Crystals that contain molybdenum, shear modulus and maximum zone-centre phonon frequency without LO shift from calculation

Table contents: shear modulus and maximum zone-centre phonon frequency without LO shift of 8 crystals that contain molybdenum, from PET-OMat-S calculations performed with UPET.

| crystal | shear modulus (GPa) | max. phonon at Γ, no LO shift (cm⁻¹) |
|---|---|---|
| In2FeCu4Mo (R-3m) | 28.27 | 199 |
| TiMo2 (I4/mmm) | 59.71 | 252 |
| TaMo3N4 (R-3m) | 66.67 | 539 |
| WMoN2 (P4/mmm) | 84.87 | 393 |
| AlMo3 (Pm-3n) | 96.69 | 341 |
| MoSiN2 (P3m1) | 123.28 | 948 |
| VMoSi4 (Cmmm) | 137.69 | 409 |
| CrWMo2N4 (P-3m1) | 193.77 | 573 |

The highest maximum zone-centre phonon frequency without LO shift is found for MoSiN2, the lowest maximum zone-centre phonon frequency without LO shift for In2FeCu4Mo. Crystals with a higher maximum zone-centre phonon frequency without LO shift tend to have a higher shear modulus. For TaMo3N4 and AlMo3 the trend does not hold: TaMo3N4 has the higher maximum zone-centre phonon frequency without LO shift (539 cm⁻¹, 341 cm⁻¹ for AlMo3), and its shear modulus of 66.67 GPa is lower than the 96.69 GPa of AlMo3. The maximum zone-centre phonon frequency without LO shift averages 613 cm⁻¹ over the 4 entries that contain nitrogen and 300 cm⁻¹ over all other entries.